This table covers 7 point defects in crystals that contain cobalt. Their gap between filled and empty levels and maximum shift of a host atom were calculated with r2SCAN using the unnamed plane-wave code.

```
crystal   crystal structure                               defect  gap between filled and empty levels (eV)  max. shift of a host atom (Å)
NaCoO2                 R-3m          O vacancy, cell of 27 atoms                                     1.461                            0.0
LiCoO2                 R-3m         Co vacancy, cell of 27 atoms                                     0.265                            0.2
Co2SiGe                P2_1     N interstitial, cell of 33 atoms                                     0.000                            0.3
CoSbS                 P2_13  Sb-on-Co antisite, cell of 24 atoms                                     0.231                            0.4
Co3IrSi4                 R3         Ir vacancy, cell of 31 atoms                                     0.000                            0.2
CoMoTeO6                  –  Co vacancy, sheet, cell of 35 atoms                                     0.059                            0.3
Al2CoO4              spinel         Co vacancy, cell of 55 atoms                                     0.000                            0.1
```

The maximum shift of a host atom ranges from 0.0 Å for the O vacancy in NaCoO2 to 0.4 Å for the Sb-on-Co antisite in CoSbS. No clear relation between maximum shift of a host atom and gap between filled and empty levels appears in this table. Split by whether they contain oxygen, the crystals give mean maximum shifts of a host atom of 0.1 Å for the 4 that do and 0.3 Å for the others.